Values of Grüneisen parameter, Debye temperature and heat capacity at 300 K for 11 crystals of space group I-4m2 that contain sulfur follow. They were calculated with PET-OMAD-S in UPET 0.3.1.

| crystal | Grüneisen parameter at 300 K | elastic Debye temperature (K) | isobaric heat capacity at 300 K (J/(K·mol of atoms)) |
|---|---|---|---|
| Cd3Te2S | 0.4 | 168 | 24.1 |
| Zn3Te2S | 1.0 | 254 | 23.9 |
| MgCd2Te2S | 0.3 | 172 | 23.8 |
| Zn2HgSe2S | 0.6 | 228 | 23.7 |
| Zn2CdSe2S | 0.7 | 253 | 23.6 |
| CdHg2S3 | 0.3 | 172 | 23.4 |
| MgZn2Se2S | 0.7 | 272 | 23.2 |
| BeCd2Te2S | 0.7 | 218 | 23.1 |
| Zn2CdS3 | 0.7 | 297 | 22.8 |
| Mg2CdS3 | 0.5 | 278 | 22.4 |
| Be2CdS3 | 0.8 | 416 | 20.3 |

The Debye temperature is highest for Be2CdS3 (416 K) and lowest for Cd3Te2S (168 K). In most cases a crystal with a higher heat capacity at 300 K has a lower Debye temperature.

Compared with CdHg2S3, Zn3Te2S has the higher heat capacity at 300 K (23.9 J/(K·mol of atoms) against 23.4 J/(K·mol of atoms)), yet its Debye temperature of 254 K is higher than the 172 K of CdHg2S3. The tendency fails for Zn2CdSe2S and BeCd2Te2S too: although the heat capacity at 300 K of Zn2CdSe2S (23.6 J/(K·mol of atoms)) is higher than that of BeCd2Te2S (23.1 J/(K·mol of atoms)), its Debye temperature (253 K) is higher than that of BeCd2Te2S (218 K). The mean Debye temperature is 203 K among the 4 crystals that contain tellurium and 274 K among the others.